### Computed Young's modulus, minimum optical phonon frequency, maximum zone-centre phonon frequency without LO shift and Poisson's ratio for crystals that contain niobium

For 18 crystals that contain niobium, the Young's modulus, minimum optical phonon frequency, maximum zone-centre phonon frequency without LO shift and Poisson's ratio given below were obtained from LDA calculations carried out in VASP.

| crystal | structure | Young's modulus (GPa) | min. optical phonon at Γ (cm⁻¹) | max. phonon at Γ, no LO shift (cm⁻¹) | Poisson's ratio |
|---|---|---|---|---|---|
| NbNiWMo | F-43m | 124.9 | 127.0 | 230 | 0.421 |
| TiNbC2 | P-6m2 | 218.3 | 287.9 | 683 | 0.349 |
| TiNbSi2 | Pmmm | 173.3 | -74.3 | 407 | 0.323 |
| NbMo2 | I4/mmm | 280.9 | 194.2 | 265 | 0.321 |
| Li2NbBiO6 | R3 | 87.3 | 125.7 | 728 | 0.316 |
| NbAlRu2 | P4/mmm | 310.6 | 159.4 | 377 | 0.295 |
| TaNb2CN2 | Immm | 425.8 | 61.8 | 679 | 0.294 |
| NbAlO4 | Cmmm | 316.6 | 58.4 | 838 | 0.279 |
| TaNbAs2 | Imm2 | 256.8 | 135.1 | 278 | 0.277 |
| NbP | I4_1md | 288.6 | 187.6 | 395 | 0.270 |
| TaNbB2O8 | I-4m2 | 424.3 | 143.6 | 1008 | 0.266 |
| NbAlPb2O6 | P4/mmm | 281.9 | -84.6 | 739 | 0.264 |
| TaNbN2 | P-6m2 | 607.5 | 186.8 | 630 | 0.224 |
| TaNbN2 | Pmm2 | 610.4 | 211.2 | 596 | 0.223 |
| Ta2NbN3 | R32 | 620.6 | 224.1 | 592 | 0.221 |
| NbN | I4_1md | 622.8 | 226.4 | 596 | 0.207 |
| NbB2 | P6/mmm | 553.6 | 437.0 | 813 | 0.207 |
| TaNbN2 | Imm2 | 647.3 | 198.7 | 605 | 0.206 |

The highest Poisson's ratio in the table belongs to NbNiWMo (0.421), the lowest Poisson's ratio to TaNbN2 (Imm2) (0.206). Young's modulus and Poisson's ratio are negatively correlated in this set: crystals whose Young's modulus is higher mostly have a lower Poisson's ratio. One exception concerns TaNb2CN2 and NbAlPb2O6. The Young's modulus is higher for TaNb2CN2 (425.8 GPa) than for NbAlPb2O6 (281.9 GPa), whereas the Poisson's ratio is higher for TaNb2CN2 (0.294) than for NbAlPb2O6 (0.264). TiNbC2 and Li2NbBiO6 form another such case. With 218.3 GPa, TiNbC2 has a higher Young's modulus than Li2NbBiO6 with 87.3 GPa, but its Poisson's ratio is higher, at 0.349 against 0.316. Among the entries, 6 crystals contain nitrogen. Their mean Poisson's ratio is 0.229, against 0.299 for the rest of the table. In the table, negative phonon frequencies stand for imaginary frequencies. Where they occur, the structure is not stable in the given form.